## Densities across crystals of space group P-3m1, computed values

For 6 crystals of space group P-3m1 we computed the densities with PBE in the unnamed plane-wave code, and the results are collected in the table. The mean atomic mass in the table is not a result of the calculations but follows directly from the formula.

```
crystal	density (g/cm³)	mean atomic mass (u)
MnF2	3.1	31
B3As2	5.1	36
TaBe2P3	5.8	49
Sc2Ga4S	4.8	57
TaAgS2	7.9	88
Ta3Si2	11.1	120
```

The density spans the range from 3.1 g/cm³ for MnF2 to 11.1 g/cm³ for Ta3Si2. If you compare two crystals from the table, the one with the higher density usually also has the higher mean atomic mass. Compare B3As2 with Sc2Ga4S. Although B3As2 has a higher density (5.1 g/cm³ versus 4.8 g/cm³), its mean atomic mass is lower (36 u versus 57 u). The lower density of Sc2Ga4S comes from the space its atoms fill. At 19.8 Å³ per atom, against 11.9 Å³ for B3As2, this more than offsets their greater mass. For the 3 crystals that contain tantalum, the density averages 8.3 g/cm³, compared with 4.3 g/cm³ for all the others. PBE usually gives volumes slightly larger than measured, and so densities that are slightly too low.